Listed below are the maximum shift of a host atom, outward shift of the neighbours and defect formation energy of 12 point defects in crystals that contain fluorine. None of the values is taken from experiment: each was calculated with SevenNet-l3i5, with SevenNet 0.13.0 used for the runs.

| crystal | crystal structure | defect | max. shift of a host atom (Å) | mean outward shift of neighbours (Å) | defect formation energy (eV) |
|---|---|---|---|---|---|
| CaZnF4 | I4_1/a | F vacancy, cell of 23 atoms | 0.32 | -0.310 | 5.37 |
| BaZnPF | P4/nmm | P-on-Zn antisite, cell of 32 atoms | 0.27 | -0.269 | 2.33 |
| BaSr3F8 | Pm-3m | F vacancy, cell of 23 atoms | 0.13 | -0.019 | 6.19 |
| CaCdF4 | R-3m | Cd-on-Ca antisite, cell of 24 atoms | 0.01 | -0.001 | 5.24 |
| BaSn2PbF8 | – | F vacancy (site 3 of 4), sheet, cell of 23 atoms | 0.62 | 0.035 | 4.15 |
| CsKH2F4 | I422 | Cs-on-K antisite, +1.6% biaxial strain in the (001) plane, cell of 32 atoms | 0.22 | 0.186 | -0.16 |
| CaPbF4 | R-3m | Pb vacancy, −1% biaxial strain in the (0001) plane, cell of 23 atoms | 0.34 | 0.199 | 5.19 |
| Cs2ClF | R-3m | Cs vacancy, −1.2% biaxial strain in the (0001) plane, cell of 27 atoms | 0.27 | 0.200 | 3.27 |
| LaOF | R-3m | La vacancy, cell of 23 atoms | 0.29 | 0.249 | 13.92 |
| Li2TiF6 | P4_2/mnm | F vacancy (site 1 of 2), cell of 35 atoms | 0.35 | 0.268 | 4.34 |
| PbClF | P4/nmm | Pb vacancy, cell of 23 atoms | 0.27 | 0.269 | 5.23 |
| Cs2Tl2Cl3F3 | R3m | Tl vacancy (site 2 of 2), cell of 29 atoms | 0.84 | 0.704 | 2.75 |

If the crystals are sorted by defect formation energy, the values of maximum shift of a host atom show no recognisable trend. For the 3 crystals that contain caesium, the defect formation energy averages 1.95 eV. The remaining crystals average 5.77 eV. The defect formation energy ranges from -0.16 eV for the Cs-on-K antisite in CsKH2F4 to 13.92 eV for the La vacancy in LaOF. The defect energies are for neutral defects, with atoms exchanged with the pure elements.